This entry collects the change in volume per atom and substitution energy of 11 point defects in crystals that contain palladium. The values are results of PET-OMat-S calculations performed with UPET 0.3.1.

```
crystal   crystal structure                      defect  change in volume (%)  substitution energy (eV)
Mg2Pd3Si               R-3m  Ge-doped, cell of 24 atoms                 1.056                       0.4
TaPd3                I4/mmm  Nb-doped, cell of 36 atoms                 0.055                       0.2
PdS2                   Pa-3  Cl-doped, cell of 24 atoms                 0.606                       0.4
PdPtSiGe                 Pm  Fe-doped, cell of 32 atoms                -1.503                       0.8
Pd                      fcc  Zn-doped, cell of 27 atoms                -0.395                      -1.5
LiPd2Sn             Heusler  Au-doped, cell of 32 atoms                 1.134                       1.1
NiPd                   R-3m  Zn-doped, cell of 32 atoms                 0.605                      -1.0
LaCu4Pd                 R3m  Au-doped, cell of 24 atoms                 0.896                       0.4
CuPd              CsCl type  Sn-doped, cell of 32 atoms                 1.869                      -1.7
PdIrGe               P4/nmm  Ru-doped, cell of 24 atoms                -0.233                       0.5
AuPd                   R-3m  Ga-doped, cell of 32 atoms                -0.569                      -1.2
```

At the upper end of the range in change in volume per atom stands Sn-doped CuPd, with 1.869 %. At the lower end stands Fe-doped PdPtSiGe, with -1.503 %. The values of the change in volume per atom and those of the substitution energy vary independently of one another, as far as this table shows. A similar change in volume per atom, 0.606 % for Cl-doped PdS2 and 0.605 % for Zn-doped NiPd, is accompanied here by a distinct difference in substitution energy, 0.4 eV as compared with -1.0 eV.